Here are 13 crystals that contain iron with their bulk modulus, shear modulus and volume per atom. The values come from CHGNet 0.3.0 calculations run in the chgnet package. One caveat: these calculations say nothing about whether every crystal here can be made, and some are purely hypothetical.

```json
[
  {"crystal": "Ba2Fe2Se2OF2", "structure": "I4/mmm", "bulk modulus (GPa)": 51, "shear modulus (GPa)": 17, "volume per atom (Å³)": 20.074},
  {"crystal": "FeCuSO", "structure": "P3m1", "bulk modulus (GPa)": 76, "shear modulus (GPa)": 5, "volume per atom (Å³)": 15.195},
  {"crystal": "Fe3SbO7", "structure": "R3m", "bulk modulus (GPa)": 87, "shear modulus (GPa)": 23, "volume per atom (Å³)": 13.388},
  {"crystal": "Fe3AsO7", "structure": "R3m", "bulk modulus (GPa)": 90, "shear modulus (GPa)": 29, "volume per atom (Å³)": 12.766},
  {"crystal": "ScFe2BiO6", "structure": "R3", "bulk modulus (GPa)": 105, "shear modulus (GPa)": 40, "volume per atom (Å³)": 12.143},
  {"crystal": "VFe", "structure": "CsCl type", "bulk modulus (GPa)": 220, "shear modulus (GPa)": 30, "volume per atom (Å³)": 12.022},
  {"crystal": "LiFeAsO4", "structure": "Pnma", "bulk modulus (GPa)": 59, "shear modulus (GPa)": 21, "volume per atom (Å³)": 11.691},
  {"crystal": "FeSbO4", "structure": "I4_1md", "bulk modulus (GPa)": 132, "shear modulus (GPa)": 58, "volume per atom (Å³)": 11.523},
  {"crystal": "FeNi", "structure": "P4/mmm", "bulk modulus (GPa)": 106, "shear modulus (GPa)": 29, "volume per atom (Å³)": 11.190},
  {"crystal": "MgFe2O4", "structure": "spinel", "bulk modulus (GPa)": 109, "shear modulus (GPa)": 43, "volume per atom (Å³)": 11.150},
  {"crystal": "ScFe3O6", "structure": "R3", "bulk modulus (GPa)": 138, "shear modulus (GPa)": 51, "volume per atom (Å³)": 10.990},
  {"crystal": "Ti2FeRuO6", "structure": "R3", "bulk modulus (GPa)": 142, "shear modulus (GPa)": 22, "volume per atom (Å³)": 10.764},
  {"crystal": "AlFeO3", "structure": "R3c", "bulk modulus (GPa)": 154, "shear modulus (GPa)": 74, "volume per atom (Å³)": 9.609}
]
```

Of all the crystals listed, AlFeO3 has the highest shear modulus and FeCuSO the lowest shear modulus: 74 GPa and 5 GPa, respectively. There is a general tendency for the shear modulus to be higher where the bulk modulus is higher, with some exceptions. Ti2FeRuO6 and ScFe2BiO6 go against it. The bulk modulus of Ti2FeRuO6 is higher than that of ScFe2BiO6 (142 GPa and 105 GPa), but the shear modulus of Ti2FeRuO6 is lower: 22 GPa compared with 40 GPa.